Table below has 8 point defects in crystals that contain boron. Columns: maximum atomic spin moment and density of states near the Fermi level. All values calculated with PBEsol in VASP 6.6.1.

```
crystal    crystal structure                                                                defect  max. spin moment of an atom (μB)  DOS within 0.4 eV of the Fermi level (states/eV per atom)
FeCo2NiB2                 Cm                                            Ru-doped, cell of 36 atoms                               2.0                                                      1.028
Co3NiB2                 Cmmm                                                              5.56% Pt                               1.0                                                      0.986
CoNiB                   Fmmm  B vacancy, −2.4% biaxial strain in the (100) plane, cell of 23 atoms                               1.0                                                      0.962
Fe2B                  I4/mcm                                            Co-doped, cell of 24 atoms                               1.8                                                      0.870
FeCoB2                Pmn2_1                             B vacancy (site 1 of 2), cell of 31 atoms                               1.6                                                      0.723
TiCrB4                P6/mmm                                            Hf-doped, cell of 24 atoms                               1.2                                                      0.490
FeNiB2                  Amm2                                          Fe vacancy, cell of 23 atoms                               1.0                                                      0.443
MnB2                  P6/mmm                                            Mo-doped, cell of 24 atoms                               2.3                                                      0.335
```

In this table, density of states near the Fermi level does not track maximum atomic spin moment in any visible way. 4 crystals contain cobalt. Their mean density of states near the Fermi level is 0.925 states/eV per atom. The others average 0.534 states/eV per atom. Density of states near the Fermi level runs from 0.335 states/eV per atom for Mo-doped MnB2 up to 1.028 states/eV per atom for Ru-doped FeCo2NiB2.